Table of density of states near the Fermi level and formation energy for crystals that contain tin

Here you find calculated density of states near the Fermi level and formation energy for 16 crystals that contain tin. The method is PBEsol, and the program is GPAW 26.7.0. No calculation is needed for the mean atomic mass. The formula gives it.

| crystal | mean atomic mass (u) | DOS within 0.2 eV of the Fermi level (states/eV per atom) | formation energy (eV/atom) |
|---|---|---|---|
| YTlSn2O6 (I-42m) | 62.67 | 0.03 | -1.91 |
| TiSnS4 (P-4m2) | 49.14 | 0.10 | -0.66 |
| Si2Sn3Pb3 (Pmm2) | 129.24 | 0.19 | 0.25 |
| Ge2SnPb3 (P3m1) | 147.59 | 0.21 | 0.22 |
| Si3Ge2SnC2 (Amm2) | 46.53 | 0.22 | 0.38 |
| GeSn2C (P6_3mc) | 80.52 | 0.22 | 0.65 |
| InAu2Sn (P-6m2) | 156.87 | 0.30 | -0.24 |
| Zn5AlAgSn (R3m) | 72.56 | 0.31 | 0.09 |
| Ge3Sn2C3 (P3m1) | 61.42 | 0.32 | 0.75 |
| NaAg4Sn2 (R-3m) | 98.84 | 0.39 | -0.03 |
| AlGe2Sn (Pmm2) | 72.74 | 0.40 | 0.15 |
| CaLiSn (P-6m2) | 55.24 | 0.40 | -0.60 |
| ZnSnTe2 (I4/mcm) | 109.82 | 0.45 | 0.08 |
| CdNiSn8 (C222) | 112.08 | 0.48 | -0.06 |
| Fe3Sn2 (R-3m) | 80.99 | 0.56 | -0.06 |
| Ti3Sn (P6_3/mmc) | 65.58 | 1.03 | -0.36 |

In this table, formation energy and mean atomic mass show no clear relation. Split the table into two groups. The 3 crystals that contain carbon have a mean formation energy of 0.59 eV/atom. The rest have a mean of -0.24 eV/atom. YTlSn2O6 has the lowest formation energy of all entries. Ge3Sn2C3 has the highest formation energy.